### Crystals that contain hafnium and their minimum direct gap and formation energy

Each row is one of 13 crystals that contain hafnium. The columns give the minimum direct gap and formation energy. These are calculated values (PBE, GPAW 26.7.0).

```
crystal             minimum direct gap (eV)  formation energy (eV/atom)
HfCdSb2 (P3m1)                         0.25                     −0.0360
HfSi4C5 (R3m)                          1.51                     −0.1368
HfTiS4 (P-4m2)                         0.37                     −1.1218
ZrHf3S8 (Pmm2)                         0.84                     −1.3246
HfSn2O6 (P-3m1)                        2.17                     −2.0480
HfCoO3 (R3c)                           0.44                     −2.2599
HfSi2GeO8 (R3m)                        3.84                     −2.4807
HfPbO3 (P4mm)                          2.64                     −2.4932
BaHfAl2O6 (P4/mmm)                     2.51                     −2.7819
CaHfAl2O6 (R32)                        3.81                     −2.9955
NaLaHf2O6 (Amm2)                       3.99                     −3.1856
BaSrZrHfO6 (I-4)                       3.66                     −3.2948
HfO2 (I4_1/amd)                        4.61                     −3.4651
```

The formation energy spans from −3.4651 eV/atom for HfO2 to −0.0360 eV/atom for HfCdSb2. Compare the formation energy and minimum direct gap columns. Mostly, where the formation energy is higher, the minimum direct gap is smaller. Compare HfSi4C5 (formation energy −0.1368 eV/atom, minimum direct gap 1.51 eV) with HfCoO3 (formation energy −2.2599 eV/atom, minimum direct gap 0.44 eV). HfSi4C5 has the higher formation energy, yet the larger minimum direct gap. Likewise, HfSi2GeO8 does not follow the trend when set against BaHfAl2O6. Its formation energy is higher (−2.4807 eV/atom versus −2.7819 eV/atom). But its minimum direct gap is larger (3.84 eV versus 2.51 eV). The mean formation energy is −2.7783 eV/atom for the 9 crystals that contain oxygen. It is −0.6548 eV/atom for the remaining crystals.